**Computed effective electron mass, Debye temperature and density across crystals of three elements**

I run r2SCAN calculations in VASP 6.6.1 for 20 crystals of three elements, and the table shows the resulting effective electron mass, Debye temperature and density. I include the mean atomic mass for comparison, but it comes straight from the formula, not from the calculations.

```
crystal      structure  electron mass (mₑ)  elastic Debye temperature (K)  density (g/cm³)  mean atomic mass (u)
NbFeBi    half-Heusler                0.36                         304.85             10.7                 119.2
TlAgTe            Pnma                0.21                         128.61              8.5                 146.6
NbCoGe    half-Heusler                1.67                         487.30              8.2                  74.8
AlIn2N3           Immm                0.16                         607.38              7.3                  49.8
YNiSb     half-Heusler                0.75                         350.93              7.0                  89.8
Ga3InN4             Cm                0.14                         544.90              6.3                  47.5
Cd4Te3Se         P-4m2                0.09                         165.69              5.6                 113.9
Ga4SbAs3          Pmm2                0.04                         326.14              5.4                  78.2
Sn2SO3            R-3m                0.30                         399.71              5.3                  52.9
AlInAs2          I-42d                0.08                         312.17              4.8                  72.9
CuInS2           P-4m2                0.08                         290.71              4.7                  60.6
MgZrN2            P3m1                0.84                         570.77              4.7                  35.9
MgBe3Te4         P-43m                0.42                         281.91              4.6                  70.2
Ga2InP3           P3m1                0.11                         390.58              4.4                  57.9
KSnAs           P6_3mc                0.11                         223.86              4.1                  77.6
KGeSb           P6_3mc                0.09                         225.05              4.0                  77.8
CaMgSe2         P4/mmm                0.29                         363.88              3.9                  55.6
ZrPN3             Amm2                0.59                         561.95              3.8                  32.8
TiAl2O5           Cmcm                2.58                         817.68              3.7                  22.7
ScVO4             Cmcm                1.17                         548.17              3.4                  26.6
```

I see a tendency for the mean atomic mass to be lower in crystals whose Debye temperature is higher. Against this tendency, YNiSb has a higher Debye temperature than MgBe3Te4 (350.93 K against 281.91 K) and yet a higher mean atomic mass (89.8 u against 70.2 u). NbFeBi and KSnAs break the trend too: NbFeBi has the higher Debye temperature (304.85 K against 223.86 K), yet its mean atomic mass of 119.2 u is higher than the 77.6 u of KSnAs. TlAgTe has the lowest Debye temperature, 128.61 K, and TiAl2O5 the highest, 817.68 K. The mean Debye temperature is 192.07 K among the crystals that contain tellurium (there are 3) and 430.94 K among the others.